Calculated band gaps for crystals that contain nitrogen

For 10 crystals that contain nitrogen, the band gaps were calculated with optB88-vdW, using CP2K 2026.2. The results are collected in the table that follows. All structures entered the calculations already relaxed, the relaxation having been done with r2SCAN. Mean atomic masses follow from the chemical formulas and are therefore not computed quantities.

| crystal | structure | mean atomic mass (u) | band gap (eV) |
|---|---|---|---|
| Hf3MoN2 | Imm2 | 109.91 | 0.000 |
| TiTaNbCN2 | Pm | 60.29 | 0.000 |
| Zr2Hf2CN3 | P3m1 | 74.18 | 0.000 |
| NbMoN2 | R-3m | 54.22 | 0.000 |
| Hf2TaN3 | Cm | 96.66 | 0.000 |
| Sc2InN3 | I4/mmm | 41.13 | 0.582 |
| K2HN | R3m | 23.30 | 0.657 |
| Si4GeSnN8 | Pm | 29.70 | 3.021 |
| SrSe2C2N2 | C2/c | 42.51 | 3.322 |
| SrC2S2N2 | C2/c | 29.11 | 3.809 |

Separating out the 3 crystals that contain hafnium gives an average band gap of 0.000 eV for this group and 1.627 eV for all others. The table points to an inverse tendency: the band gap mostly declines as the mean atomic mass grows. The trend fails for SrSe2C2N2 against K2HN: SrSe2C2N2 leads in mean atomic mass (42.51 u against 23.30 u), but its band gap is larger (3.322 eV against 0.657 eV).